This table holds calculated degree of spin polarisation near the Fermi level, net spin moment per atom and formation energy for 14 crystals that contain cobalt. The calculations were done in VASP at the PBE level. Mind that the mean atomic mass is not calculated here. It is fixed by the chemical formula.

| crystal | structure | degree of spin polarisation (%) | net moment per atom (μB) | mean atomic mass (u) | formation energy (eV/atom) |
|---|---|---|---|---|---|
| GaInCo2Cu2 | P-6m2 | 20.9 | 0.326 | 72 | 0.1003 |
| MgCoAu | Amm2 | 50.2 | 0.494 | 93 | −0.0428 |
| Cd4Co3 | C2/m | 19.1 | 0.541 | 89 | 0.2890 |
| VCo2 | CdI2 type | 32.0 | 0.558 | 56 | 0.0566 |
| Co3InN | Pm-3m | 31.0 | 0.571 | 61 | −0.0503 |
| Co2Ru | antifluorite | 56.2 | 0.762 | 73 | 0.7518 |
| Mn3CoNi2P3 | Amm2 | 59.6 | 0.852 | 48 | −0.5965 |
| ZnFeCoSi | F-43m | 71.0 | 0.909 | 52 | 0.0253 |
| NbCo2 | CdI2 type | 55.8 | 0.914 | 70 | 0.2540 |
| MnFe2Co2NiPdPt | R3m | 68.5 | 1.740 | 81 | 0.0587 |
| Fe5Co2Ni3 | P4/mmm | 62.6 | 1.800 | 57 | −0.0160 |
| Fe2Co3Ni | Cm | 69.4 | 1.828 | 58 | 0.0195 |
| Fe3Co2 | C2/m | 60.9 | 2.263 | 57 | −0.0361 |
| FeCo | CsCl type | 64.5 | 2.264 | 57 | −0.0625 |

No crystal in the table exceeds the degree of spin polarisation near the Fermi level of ZnFeCoSi, which is 71.0 %, and none falls below that of Cd4Co3, which is 19.1 %. On the whole, a higher degree of spin polarisation near the Fermi level goes together with a larger net spin moment per atom in this table. The tendency does not hold for ZnFeCoSi and Fe3Co2. With 71.0 % against 60.9 %, ZnFeCoSi has the higher degree of spin polarisation near the Fermi level, but with 0.909 μB against 2.263 μB, its net spin moment per atom is smaller. The 6 crystals that contain iron have a mean degree of spin polarisation near the Fermi level of 66.2 %. For the others, the mean is 40.6 %.